The table lists 7 crystals that contain iodine. For each, the mean nearest-neighbour distance and Fermi velocity come from LDA calculations run in VASP.

| crystal | mean nearest-neighbour distance (Å) | mean Fermi velocity (×10⁵ m/s) |
|---|---|---|
| Cu2IN (I-4m2) | 2.0075 | 3.548 |
| LaI (NiAs type) | 3.2400 | 3.956 |
| Au2ICl (R-3m) | 2.7885 | 4.611 |
| BiI (P6_3/mmc) | 3.1257 | 4.964 |
| AlI (NiAs type) | 3.1820 | 5.988 |
| BiI (CsCl type) | 3.4064 | 8.464 |
| BiI (rock salt) | 3.2832 | 10.940 |

In most cases, the crystal with the larger mean nearest-neighbour distance also has the higher Fermi velocity. LaI and BiI (P6_3/mmc) go against this. The mean nearest-neighbour distance of LaI is larger (3.2400 Å against 3.1257 Å), but its Fermi velocity is lower (3.956 ×10⁵ m/s against 4.964 ×10⁵ m/s). Close in mean nearest-neighbour distance (3.2400 Å for LaI, 3.2832 Å for BiI (rock salt)), the two differ clearly in Fermi velocity: 3.956 ×10⁵ m/s and 10.940 ×10⁵ m/s.